### Calculated mean nearest-neighbour distance and electron affinity of films with (001) faces that contain bromine

Listed below are mean nearest-neighbour distance and electron affinity of 14 films with (001) faces that contain bromine. Every value was calculated with PBEsol using GPAW.

```
crystal           crystal structure                               film  mean nearest-neighbour distance (Å)  electron affinity (eV)
Cs2RbBr3(001)                     –            10 Å, Cs at the surface                               3.4223                    1.18
RbBr(001)                 rock salt                             17.0 Å                               3.4046                    1.63
BaBr2(001)                     Pnma                             14.8 Å                               3.2031                    1.90
RbK2Br3(001)                      –             10 Å, K at the surface                               3.3163                    1.82
SiGe2Br(001)                      –  10 Å, H-capped, Br at the surface                               2.3382                    4.74
NbSeBr(001)                   F-43m                             10.3 Å                               2.5713                    4.41
NaBr(001)                 rock salt                              5.9 Å                               2.9110                    2.16
CaBr2(001)                     Pnnm                             10.8 Å                               2.8021                    2.08
LiBr(001)                 rock salt                             13.8 Å                               2.6591                    1.67
Rb2CuBr2Cl2(001)               Cmce                             10.7 Å                               2.6028                    5.54
CsBr(001)                 rock salt                              7.2 Å                               3.5245                    1.32
CsSrBr3(001)                   Pnma                             12.1 Å                               3.0787                    2.52
NaAsBrF5(001)                     –             8 Å, Br at the surface                               1.9091                    4.48
RbAg2Br3(001)                     –            10 Å, Ag at the surface                               2.9209                    5.49
```

The electron affinity is largest for Rb2CuBr2Cl2(001) (5.54 eV) and smallest for Cs2RbBr3(001) (1.18 eV). Crystals with a larger mean nearest-neighbour distance mostly have a smaller electron affinity, though not without exceptions. CsSrBr3(001) runs against this: its mean nearest-neighbour distance is larger than that of LiBr(001) (3.0787 Å against 2.6591 Å), yet its electron affinity, 2.52 eV, is larger than the 1.67 eV of LiBr(001). The mean nearest-neighbour distance hardly separates NaBr(001) (2.9110 Å) from RbAg2Br3(001) (2.9209 Å). Their electron affinity, however, does: 2.16 eV for NaBr(001) and 5.49 eV for RbAg2Br3(001). On average, the electron affinity is 1.67 eV for the 3 crystals that contain caesium and 3.27 eV for the others.